Minimum direct gaps of crystals that contain titanium

The table below lists the minimum direct gaps of 9 crystals that contain titanium, as calculated with HSE06 in Quantum ESPRESSO 7.5. All calculations were performed on structures previously relaxed with r2SCAN. The mean atomic mass is determined by the formula alone and does not come from the calculations.

| crystal | mean atomic mass (u) | minimum direct gap (eV) |
|---|---|---|
| TiSi2O6 (C2) | 22 | 6.2 |
| Ca2ZrTiO6 (P4/mmm) | 32 | 3.6 |
| ZrTiO4 (P2_1) | 34 | 4.3 |
| Sr3HfTiO7 (I4mm) | 50 | 3.7 |
| TiSi3O8 (P3m1) | 22 | 6.2 |
| MgTiO3 (R3c) | 24 | 5.3 |
| Sr2HfTiO6 (Amm2) | 50 | 4.3 |
| BaSrZrTiO6 (F-43m) | 46 | 3.9 |
| TiSiO4 (Pmc2_1) | 23 | 5.5 |

For most entries, a larger minimum direct gap is accompanied by a lower mean atomic mass. An exception is found in Sr2HfTiO6 and Ca2ZrTiO6: Sr2HfTiO6 has the larger minimum direct gap of the two (4.3 eV against 3.6 eV), yet its mean atomic mass is higher than that of Ca2ZrTiO6 (50 u against 32 u).